Calculated density, density of states near the Fermi level and mean nearest-neighbour distance for crystals that contain tantalum

This table lists the density, density of states near the Fermi level and mean nearest-neighbour distance of 7 crystals that contain tantalum, calculated with PBEsol in SIESTA. The mean atomic mass is determined by the formula and is therefore independent of the method used.

| crystal | structure | mean atomic mass (u) | density (g/cm³) | DOS within 0.2 eV of the Fermi level (states/eV per atom) | mean nearest-neighbour distance (Å) |
|---|---|---|---|---|---|
| TaSnS2 | P6_3/mmc | 90.94 | 7.36 | 0.3 | 2.5478 |
| TaVN2 | P-6m2 | 64.98 | 11.21 | 0.1 | 2.1180 |
| Ta2Co3Mo3 | Amm2 | 103.32 | 12.18 | 1.2 | 2.5588 |
| TaAg3 | Cu3Au type | 126.14 | 12.25 | 1.8 | 2.8914 |
| HfTaSi | P3_212 | 129.17 | 12.40 | 0.7 | 2.7756 |
| Ta2RuN3 | P-62m | 84.17 | 12.83 | 0.4 | 2.0585 |
| Ta2Br | C2/m | 147.27 | 13.06 | 0.7 | 2.6801 |

Across the table, the mean atomic mass mostly rises with the mean nearest-neighbour distance, though not in every case. The tendency does not hold for TaAg3 and Ta2Br. Although the mean nearest-neighbour distance of TaAg3 is larger (2.8914 Å compared with 2.6801 Å), its mean atomic mass, 126.14 u, is lower than that of Ta2Br, 147.27 u.